### Crystals of space group P3m1 that contain carbon: density and lattice parameter a

The following table presents calculated values of the density and lattice parameter a for 9 crystals of space group P3m1 that contain carbon. The calculations were performed in Quantum ESPRESSO 7.5 with rev-vdW-DF2. Whereas the other quantities were calculated, the mean atomic mass is fixed by the chemical formula.

```
crystal      density (g/cm³)  mean atomic mass (u)   a (Å)
Pb2Te5SeC              7.322                   127  4.1642
GePb4C3                8.888                   117  3.8848
GeSn3C2                6.245                    75  3.7923
GeSn4C3                6.377                    73  3.7076
SnPbCS                 6.450                    92  3.6741
GePb2C                 8.594                   125  3.6238
Ta3Ge2Pb3C4            9.799                   113  3.4912
GeSnC2                 6.515                    54  3.3658
Hf2Ge2SnC              8.238                   105  3.2683
```

The highest density in the table belongs to Ta3Ge2Pb3C4, at 9.799 g/cm³, while the lowest is that of GeSn3C2, at 6.245 g/cm³. A tendency can be observed for the mean atomic mass to be higher in crystals whose density is higher, though not without exceptions. Compared with Pb2Te5SeC, Ta3Ge2Pb3C4 has the higher density (9.799 g/cm³ against 7.322 g/cm³) and nevertheless the lower mean atomic mass (113 u against 127 u), contrary to the tendency. The lower density of Pb2Te5SeC compared with Ta3Ge2Pb3C4 follows entirely from the space its atoms occupy. The volume per atom of Pb2Te5SeC is 28.81 Å³, whereas that of Ta3Ge2Pb3C4 is 19.17 Å³, and this difference outweighs the heavier atoms of Pb2Te5SeC, since density equals mean atomic mass divided by volume per atom. Although the density of SnPbCS (6.450 g/cm³) is close to that of GeSnC2 (6.515 g/cm³), the two differ markedly in mean atomic mass, with 92 u and 54 u.